Below you find the distance to the site's neighbours and density of states near the Fermi level for 10 point defects in crystals that contain scandium. The numbers are calculated values. We used PBE in Quantum ESPRESSO.

```json
[
  {"crystal": "Mg2Sc", "crystal structure": "I4_1/amd", "defect": "12.5% In", "mean distance to neighbours (Å)": 3.3741, "DOS within 0.4 eV of the Fermi level (states/eV per atom)": 0.96},
  {"crystal": "ScNi2", "crystal structure": "cubic Laves", "defect": "Ta-doped, cell of 24 atoms", "mean distance to neighbours (Å)": 2.8601, "DOS within 0.4 eV of the Fermi level (states/eV per atom)": 0.87},
  {"crystal": "ScTe", "crystal structure": "NiAs type", "defect": "25% S, +1% biaxial strain in the (0001) plane", "mean distance to neighbours (Å)": 2.7797, "DOS within 0.4 eV of the Fermi level (states/eV per atom)": 0.76},
  {"crystal": "ScS", "crystal structure": "R-3m", "defect": "12.5% Ti, +3% biaxial strain in the (111) plane", "mean distance to neighbours (Å)": 2.6191, "DOS within 0.4 eV of the Fermi level (states/eV per atom)": 0.55},
  {"crystal": "Sc3InN", "crystal structure": "Pm-3m", "defect": "25% Pb", "mean distance to neighbours (Å)": 3.1806, "DOS within 0.4 eV of the Fermi level (states/eV per atom)": 0.52},
  {"crystal": "ScRh3B", "crystal structure": "Pm-3m", "defect": "12.5% C", "mean distance to neighbours (Å)": 2.0327, "DOS within 0.4 eV of the Fermi level (states/eV per atom)": 0.51},
  {"crystal": "ScAlAs2", "crystal structure": "R-3m", "defect": "25% S", "mean distance to neighbours (Å)": 2.7407, "DOS within 0.4 eV of the Fermi level (states/eV per atom)": 0.38},
  {"crystal": "ScAlInAs3", "crystal structure": "P3m1", "defect": "16.7% C", "mean distance to neighbours (Å)": 2.4297, "DOS within 0.4 eV of the Fermi level (states/eV per atom)": 0.37},
  {"crystal": "ScVC2", "crystal structure": "R-3m", "defect": "25% Ti", "mean distance to neighbours (Å)": 2.2054, "DOS within 0.4 eV of the Fermi level (states/eV per atom)": 0.30},
  {"crystal": "Sc3TiN4", "crystal structure": "Pm-3m", "defect": "Ga-doped, cell of 32 atoms", "mean distance to neighbours (Å)": 2.2597, "DOS within 0.4 eV of the Fermi level (states/eV per atom)": 0.18}
]
```

Of all crystals here, Mg2Sc with 12.5% In has the highest density of states near the Fermi level: 0.96 states/eV per atom. Ga-doped Sc3TiN4 has the lowest density of states near the Fermi level: 0.18 states/eV per atom. Compare the density of states near the Fermi level with the distance to the site's neighbours. On the whole, a higher density of states near the Fermi level comes with a larger distance to the site's neighbours. ScTe with 25% S and Sc3InN with 25% Pb break the pattern. ScTe with 25% S has the higher density of states near the Fermi level, at 0.76 states/eV per atom against 0.52 states/eV per atom. Its distance to the site's neighbours, 2.7797 Å, is smaller than the 3.1806 Å of Sc3InN with 25% Pb. The same happens with ScRh3B with 12.5% C and ScAlInAs3 with 16.7% C. ScRh3B with 12.5% C has a higher density of states near the Fermi level than ScAlInAs3 with 16.7% C (0.51 states/eV per atom vs. 0.37 states/eV per atom). But the distance to the site's neighbours of ScRh3B with 12.5% C is smaller: 2.0327 Å vs. 2.4297 Å.